**Density of states near the Fermi level and work function in films with (001) faces**

The table holds calculated density of states near the Fermi level and work function. It covers 17 films with (001) faces. The calculations used PBE in VASP 6.6.1.

| crystal | crystal structure | film | DOS within 0.2 eV of the Fermi level (states/eV per atom) | work function (eV) |
|---|---|---|---|---|
| PdRh2(001) | – | 12 Å, Pd at the surface | 1.733 | 4.957 |
| Ta2W(001) | – | 10 Å, W at the surface | 1.448 | 4.039 |
| Rh2Ir(001) | – | 12 Å, Ir at the surface | 1.385 | 5.567 |
| SrSi(001) | Cmcm | 4.1 Å | 1.384 | 2.430 |
| Tc(001) | fcc | 11.6 Å | 1.222 | 4.479 |
| V2Cr3B5(001) | – | 7 Å, V at the surface | 0.796 | 4.236 |
| NbW(001) | P2_1/m | 21.2 Å | 0.766 | 3.699 |
| Ti2PtRu2Si(001) | – | 7 Å, Pt at the surface | 0.692 | 4.297 |
| WB(001) | Cmcm | 6.2 Å | 0.614 | 4.486 |
| LaNiBN(001) | P4/nmm | 22.4 Å | 0.521 | 2.167 |
| SnP(001) | rock salt | 16.8 Å | 0.487 | 4.332 |
| CuS2(001) | Pa-3 | 11.6 Å | 0.481 | 5.186 |
| Ti3CN2(001) | Immm | 13.6 Å | 0.402 | 2.945 |
| HfTiSi4(001) | C2/m | 7.2 Å | 0.386 | 4.252 |
| ZrTa2C3(001) | – | 13 Å, Zr at the surface | 0.305 | 3.189 |
| Au(001) | fcc | 10.4 Å | 0.304 | 5.056 |
| AgAu4(001) | – | 7 Å, Au at the surface | 0.274 | 4.963 |

PdRh2(001) has the highest density of states near the Fermi level in the table, 1.733 states/eV per atom. AgAu4(001) has the lowest density of states near the Fermi level, 0.274 states/eV per atom. Sorting by density of states near the Fermi level gives no clear order in the work function. The density of states near the Fermi level is almost equal for ZrTa2C3(001) (0.305 states/eV per atom) and Au(001) (0.304 states/eV per atom). The work function is not: 3.189 eV against 5.056 eV.